## Crystals of two elements and their calculated mean nearest-neighbour distance, band gap, shear modulus and longitudinal speed of sound

For 15 crystals of two elements, the mean nearest-neighbour distance, band gap, shear modulus and longitudinal speed of sound were calculated with r2SCAN+D3(BJ), using the unnamed plane-wave code. The results are given in the table below.

```
crystal	structure	mean nearest-neighbour distance (Å)	band gap (eV)	shear modulus (GPa)	longitudinal speed of sound (km/s)
Al2O3	R-3	1.84	7.0	144.3	10.31
AlN	wurtzite	1.88	5.0	133.1	10.89
Y2O3	P-3m1	2.26	4.7	54.8	6.38
Lu2O3	R-3	2.17	4.3	76.8	5.08
TiO2	I4_1/amd	1.93	2.5	62.3	8.52
GaN	wurtzite	1.94	2.4	114.7	7.58
CdS	wurtzite	2.53	1.7	16.2	4.20
InP	zinc blende	2.55	1.1	34.4	4.95
ZrSe2	P2_1/c	2.67	0.6	35.1	4.25
ScN	rock salt	2.24	0.3	173.6	10.17
InAs	zinc blende	2.63	0.2	29.1	4.20
TaAs	I4_1md	2.60	0.0	111.9	5.26
PdTe2	CdI2 type	2.71	0.0	28.6	3.51
TaP	I4_1md	2.51	0.0	137.1	5.97
PtS2	Pa-3	2.40	0.0	54.5	5.10
```

The longitudinal speed of sound ranges from 3.51 km/s for PdTe2 to 10.89 km/s for AlN. In most cases, the crystals with a higher shear modulus are also those with a higher longitudinal speed of sound.

An exception is found in TaP and TiO2: although the shear modulus of TaP is higher (137.1 GPa against 62.3 GPa), its longitudinal speed of sound is lower than that of TiO2 (5.97 km/s against 8.52 km/s). The 3 crystals that contain nitrogen have a mean longitudinal speed of sound of 9.55 km/s, while the others have a mean of 5.64 km/s.